## Crystals that contain silicon: calculated effective electron mass, band gap and effective hole mass

Calculations with SCAN+rVV10 in VASP 6.6.1 were carried out for 7 crystals that contain silicon, and the resulting effective electron mass, band gap and effective hole mass are collected below. The geometries were taken from an earlier relaxation with r2SCAN.

```
crystal             electron mass (mₑ)  band gap (eV)  hole mass (mₑ)
SnSiO4 (P312)                      0.6          2.523           1.575
Ca2Ag3AuSi2S8 (P2)                 0.6          1.472           1.156
CaAu2SiS4 (I222)                   0.3          1.386           0.522
Ca2AgAu3Si2S8 (P2)                 0.3          1.226           0.522
CaAgAuSiS4 (C2)                    0.3          1.022           0.445
CaAg2SiS4 (I222)                   0.3          0.822           0.393
CuSiAsS (R3m)                      0.2          0.357           0.363
```

Of the crystals listed, SnSiO4 has the largest band gap, at 2.523 eV, and CuSiAsS the smallest, at 0.357 eV. A general tendency is seen: as the effective hole mass becomes larger, the band gap mostly becomes larger too.